## Values of distance to the site's neighbours and change in volume per atom calculated for point defects in crystals that contain selenium

The distance to the site's neighbours and change in volume per atom reported here for 11 point defects in crystals that contain selenium are calculated values. They were obtained with VASP, using PBE.

```
crystal      crystal structure                      defect  mean distance to neighbours (Å)  change in volume (%)
SnPb4Se5                  R-3m                    6.67% Bi                             3.19                 1.047
Cd4Se3S                  P-43m  Br-doped, cell of 32 atoms                             2.96                 2.851
Sn4Pb2Se3S3                 Pm                    12.5% Sb                             2.93                -0.621
Pb2SeS                    Pmmn   N-doped, cell of 32 atoms                             2.85                -2.192
Cd3Se2S                  P-3m1  Ga-doped, cell of 24 atoms                             2.76                -1.006
Y2MgSe4                 spinel                    12.5% Hf                             2.72                -1.841
AgSnSe2                   R-3m                      25% Ti                             2.67                -1.945
ZnBeSe2                   P3m1  Br-doped, cell of 36 atoms                             2.63                 1.918
ZnCdTeSe                   R3m                    14.3% Al                             2.56                 0.946
Li3LaSeC                  P3m1   P-doped, cell of 24 atoms                             2.56                -1.057
FeSe2                     Pnnm  Sb-doped, cell of 24 atoms                             2.53                 1.732
```

For the crystals in the table, the change in volume per atom gives no clear indication of the distance to the site's neighbours.